Listed below are 7 crystals that contain tungsten together with their densities of states near the Fermi level, as obtained from calculations with PBEsol in FLEUR. No calculation is involved in the mean atomic mass, which is fixed by the chemical formula.

```json
[
  {"crystal": "W3Mo2", "structure": "Fmmm", "DOS within 0.2 eV of the Fermi level (states/eV per atom)": 0.5, "mean atomic mass (u)": 148.7},
  {"crystal": "Cs2WI6", "structure": "Fm-3m", "DOS within 0.2 eV of the Fermi level (states/eV per atom)": 1.1, "mean atomic mass (u)": 134.6},
  {"crystal": "WMo5", "structure": "P2/m", "DOS within 0.2 eV of the Fermi level (states/eV per atom)": 0.6, "mean atomic mass (u)": 110.6},
  {"crystal": "TaVWC2", "structure": "R3m", "DOS within 0.2 eV of the Fermi level (states/eV per atom)": 0.6, "mean atomic mass (u)": 88.0},
  {"crystal": "Ta2Nb2WC5", "structure": "R-3m", "DOS within 0.2 eV of the Fermi level (states/eV per atom)": 0.4, "mean atomic mass (u)": 79.2},
  {"crystal": "ZrWN2", "structure": "P-6m2", "DOS within 0.2 eV of the Fermi level (states/eV per atom)": 0.2, "mean atomic mass (u)": 75.8},
  {"crystal": "NbWSi4", "structure": "Cmmm", "DOS within 0.2 eV of the Fermi level (states/eV per atom)": 0.3, "mean atomic mass (u)": 64.8}
]
```

The crystals Cs2WI6 and ZrWN2 mark the two ends of the range in density of states near the Fermi level, with 1.1 states/eV per atom and 0.2 states/eV per atom, respectively. The density of states near the Fermi level and the mean atomic mass show a broad tendency to go together. Crystals with a higher density of states near the Fermi level mostly also have a higher mean atomic mass. A counterexample is provided by WMo5 and W3Mo2. The former has the higher density of states near the Fermi level, 0.6 states/eV per atom as opposed to 0.5 states/eV per atom, but the lower mean atomic mass, 110.6 u as opposed to 148.7 u.